## Calculated values of band gap, volume per atom and effective hole mass for crystals of space group C2 that contain oxygen

In the table that follows, 17 crystals of space group C2 that contain oxygen are listed together with their band gap, volume per atom and effective hole mass. These values were not measured but calculated, with PBEsol in VASP. With PBEsol, calculated band gaps usually came out smaller than measured values.

| crystal | band gap (eV) | volume per atom (Å³) | hole mass (mₑ) |
|---|---|---|---|
| LuSc5Ta2O14 | 3.36 | 11.6 | 1.8 |
| La3Y3Ta2O14 | 3.57 | 14.0 | 2.1 |
| Al2Ag2SO3 | 0.72 | 14.3 | 1.8 |
| Ge2CO6 | 3.66 | 11.1 | 3.5 |
| ZnSi2SnO7 | 3.03 | 11.4 | 1.9 |
| Lu3Y3Ta2O14 | 3.37 | 12.9 | 1.8 |
| K2SnPbO3 | 1.18 | 20.9 | 0.2 |
| YScTa2O8 | 3.75 | 11.5 | 2.0 |
| Te8O | 0.30 | 29.0 | 0.8 |
| Sn3CO8 | 1.09 | 12.4 | 3.0 |
| In2Au2S3O3 | 0.39 | 17.6 | 0.8 |
| CdSi2PbO7 | 1.27 | 12.6 | 1.6 |
| BaCa3Pd2O6 | 0.54 | 14.1 | 1.9 |
| LiAl4Ag3O8 | 1.25 | 12.4 | 4.2 |
| Mg2ZnCdW4O16 | 3.10 | 11.4 | 2.3 |
| Cu5Au3O4 | 0.30 | 14.3 | 0.3 |
| ScInCu2W4O16 | 0.82 | 11.4 | 2.0 |

In most cases, a crystal with a larger effective hole mass than another had a smaller volume per atom. An exception was found in La3Y3Ta2O14 and LuSc5Ta2O14. Although the effective hole mass was larger for La3Y3Ta2O14 (2.1 mₑ) than for LuSc5Ta2O14 (1.8 mₑ), the volume per atom of La3Y3Ta2O14 was larger: 14.0 Å³ against 11.6 Å³. The largest volume per atom in the table was that of Te8O, 29.0 Å³, and the smallest was that of Ge2CO6, 11.1 Å³.